The maximum zone-centre phonon frequency without LO shift, volume per atom, Young's modulus and elastic constant C12 of 17 crystals of four elements are given below. Each value is a calculated result. The calculations used PBE in the unnamed code.

<table>
<tr><th>crystal</th><th>max. phonon at Γ, no LO shift (cm⁻¹)</th><th>volume per atom (Å³)</th><th>Young's modulus (GPa)</th><th>C12 (GPa)</th></tr>
<tr><td>TaAlPb2O6 (Fm-3m)</td><td>791.69</td><td>12.40</td><td>227</td><td>127.0</td></tr>
<tr><td>Ti4CrFe2Ni (R3m)</td><td>280.39</td><td>13.26</td><td>191</td><td>126.5</td></tr>
<tr><td>ScZn4InO7 (P6_3/mmc)</td><td>643.19</td><td>12.78</td><td>128</td><td>125.0</td></tr>
<tr><td>Zn4AlInO7 (P6_3/mmc)</td><td>698.38</td><td>11.95</td><td>138</td><td>113.2</td></tr>
<tr><td>La2Si3N4O3 (P-42_1m)</td><td>986.32</td><td>13.19</td><td>206</td><td>110.8</td></tr>
<tr><td>LaTi2AgO6 (P4/mmm)</td><td>715.29</td><td>11.97</td><td>209</td><td>97.4</td></tr>
<tr><td>HfZn2SnO6 (R3)</td><td>691.18</td><td>11.86</td><td>188</td><td>92.6</td></tr>
<tr><td>Ca2TaAlO6 (P4/mmm)</td><td>787.39</td><td>11.85</td><td>256</td><td>88.5</td></tr>
<tr><td>Hf2Sn2PI (P4mm)</td><td>229.14</td><td>22.82</td><td>84</td><td>69.1</td></tr>
<tr><td>TiSnPb2O6 (P4mm)</td><td>728.23</td><td>13.85</td><td>92</td><td>64.7</td></tr>
<tr><td>Y2Sc6CN (Fm-3m)</td><td>298.99</td><td>20.50</td><td>63</td><td>63.3</td></tr>
<tr><td>Sr3BAsO3 (P6_3/mmc)</td><td>1207.30</td><td>20.03</td><td>89</td><td>35.1</td></tr>
<tr><td>CaMgZr2P4 (P4/mmm)</td><td>386.35</td><td>19.73</td><td>140</td><td>31.9</td></tr>
<tr><td>BaCaGa4P4 (P-3m1)</td><td>298.07</td><td>22.83</td><td>104</td><td>30.2</td></tr>
<tr><td>NaSc2HgTe4 (P4/mmm)</td><td>208.94</td><td>27.85</td><td>56</td><td>24.4</td></tr>
<tr><td>Mg6Zn2PN (P4/mmm)</td><td>640.59</td><td>19.64</td><td>69</td><td>23.7</td></tr>
<tr><td>Li6WGeS8 (P-42m)</td><td>472.74</td><td>27.54</td><td>11</td><td>2.9</td></tr>
</table>

The Young's modulus mostly grows with the elastic constant C12. A few crystals may break this pattern. An exception: ScZn4InO7 has an elastic constant C12 of 125.0 GPa, above the 88.5 GPa of Ca2TaAlO6. Its Young's modulus, 128 GPa, is lower than the 256 GPa of Ca2TaAlO6.

Compare also Hf2Sn2PI with CaMgZr2P4. The elastic constant C12 is higher for Hf2Sn2PI, at 69.1 GPa against 31.9 GPa. The Young's modulus does not follow. For Hf2Sn2PI it is 84 GPa, and for CaMgZr2P4 it is 140 GPa, so it is lower for Hf2Sn2PI. TaAlPb2O6 has the highest elastic constant C12 in the table, at 127.0 GPa. Li6WGeS8 has the lowest, at 2.9 GPa. Not all of these crystals are known to be makeable. Calculations like these cannot decide that. Some exist only on paper.